### Calculated elastic constant C44 and elastic constant C12 for crystals of two elements

The table lists elastic constant C44 and elastic constant C12 for 16 crystals of two elements. All values were calculated with PET-MAD-S 1.6 in UPET.

```
crystal             C44 (GPa)  C12 (GPa)
AgPt3 (Cu3Au type)       60.0      175.7
CrN (WC type)           115.2      142.3
Hf2Rh (I4/mcm)           16.6      131.8
Nb4Cu3 (P6/mmm)          56.3      131.0
TaV6 (I4/mmm)            16.4      107.8
TaNb7 (I4/mmm)            9.2      106.5
Nb3Mo (Fm-3m)            24.0       99.2
CdCu (CsCl type)         61.2       89.0
ZnCu6 (R-3m)             43.8       87.2
RhW (P4/mmm)            149.7       84.3
TaP (WC type)           164.9       77.8
Al3S4 (Fd-3m)            45.6       66.7
LuMg (WC type)           17.9       39.2
Si7Pb3 (R3m)             28.6       38.5
Ge5Pb (I-4m2)            35.4       29.2
PbS (rock salt)          16.5       19.6
```

In this table, elastic constant C12 and elastic constant C44 show no clear relation. The elastic constant C44 ranges from 9.2 GPa for TaNb7 to 164.9 GPa for TaP.